This section reports calculated ionisation energy, band gap and mean nearest-neighbour distance for 10 films that contain oxygen. All values come from PBEsol calculations carried out in Quantum ESPRESSO 7.5.

```
crystal               crystal structure                   film  ionisation energy (eV)  band gap (eV)  mean nearest-neighbour distance (Å)
BeO(110)                       P4_2/mnm                  4.9 Å                   7.277           5.09                               1.5404
Ta2O5(010)                         Cmmm                  6.5 Å                   5.649           1.92                               1.9261
YTaO4(001)                         P2_1                  5.3 Å                   3.583           2.47                               2.0218
CO2(100)                       P4_12_12                  4.0 Å                   8.094           4.71                               1.2439
BaLa2HfO6(001)                   P2_1/c                 17.4 Å                   4.015           2.89                               2.1832
Y6Sc3Al3S4O14(11-20)                  –  8 Å, S at the surface                   7.191           3.10                               2.0262
ZrTiO4(100)                       I-4m2                  3.9 Å                   7.211           3.66                               1.8936
MgZnO2(110)                      P4/mmm                 10.6 Å                   4.565           1.31                               2.1113
LaAgO2(11-20)                      R-3m                  5.7 Å                   3.856           2.16                               2.0777
Al2O3(11-20)                       R-3c                  7.2 Å                   6.973           3.23                               1.8234
```

At 2.1832 Å, the mean nearest-neighbour distance of BaLa2HfO6(001) exceeds that of every other entry, and at 1.2439 Å, the mean nearest-neighbour distance of CO2(100) is below all the rest. On balance, a higher ionisation energy goes with a smaller mean nearest-neighbour distance in this set. One departure from the trend involves MgZnO2(110) and YTaO4(001). The ionisation energy is 4.565 eV for MgZnO2(110) and 3.583 eV for YTaO4(001), whereas the mean nearest-neighbour distance is 2.1113 Å and 2.0218 Å respectively, so the mean nearest-neighbour distance of MgZnO2(110) is larger despite its higher ionisation energy. Although the ionisation energy of BeO(110) (7.277 eV) is close to that of Y6Sc3Al3S4O14(11-20) (7.191 eV), their mean nearest-neighbour distances differ markedly: 1.5404 Å against 2.0262 Å.